## The band gap, ionisation energy and surface energy of films with (001) faces

The following table lists 16 films with (001) faces together with their band gap, ionisation energy and surface energy, values that were obtained from PBEsol calculations carried out in the unnamed code.

| crystal | crystal structure | film | band gap (eV) | ionisation energy (eV) | surface energy (J/m²) |
|---|---|---|---|---|---|
| RuWO4(001) | P-42_1m | 11.3 Å | 0.16 | 5.3 | 1.91 |
| HfO2(001) | Pbca | 10.1 Å | 3.64 | 7.3 | 1.72 |
| GdGaO3(001) | C2/m | 11.6 Å | 1.74 | 6.5 | 1.72 |
| RuP4(001) | P-1 | 18.6 Å | 0.38 | 5.1 | 1.71 |
| GeO2(001) | P4_12_12 | 14.4 Å | 2.11 | 8.1 | 1.54 |
| RuS2(001) | Pa-3 | 5.6 Å | 0.77 | 5.0 | 1.38 |
| Ti3O5(001) | Cmcm | 5.0 Å | 0.78 | 4.7 | 1.01 |
| LaBiO4(001) | C2/c | 8.3 Å | 0.72 | 5.8 | 0.96 |
| CdO(001) | P4_2/mnm | 7.2 Å | 0.63 | 5.9 | 0.96 |
| Ag2CO3(001) | P2_1/m | 14.8 Å | 0.81 | 6.2 | 0.40 |
| CaSO4(001) | Cmcm | 10.5 Å | 5.57 | 7.2 | 0.36 |
| Ag2SeO4(001) | Fddd | 6.3 Å | 0.99 | 6.7 | 0.34 |
| BaTiS4(001) | C2/c | 8.3 Å | 1.24 | 5.1 | 0.33 |
| MoPbO4(001) | I4_1/a | 9.0 Å | 2.45 | 6.9 | 0.31 |
| TaInSe2S2(001) | P2_1/c | 12.7 Å | 0.25 | 5.8 | 0.21 |
| Li2HIO(001) | Pnma | 6.5 Å | 4.01 | 6.0 | 0.20 |

There is a general tendency for the ionisation energy to increase along with the band gap: a larger band gap usually goes together with a higher ionisation energy. An exception can be seen in Ti3O5(001) compared with TaInSe2S2(001), since Ti3O5(001) has a larger band gap (0.78 eV as opposed to 0.25 eV) but a lower ionisation energy (4.7 eV as opposed to 5.8 eV). Of all the crystals listed, GeO2(001) shows the highest ionisation energy (8.1 eV), while the lowest ionisation energy belongs to Ti3O5(001) (4.7 eV).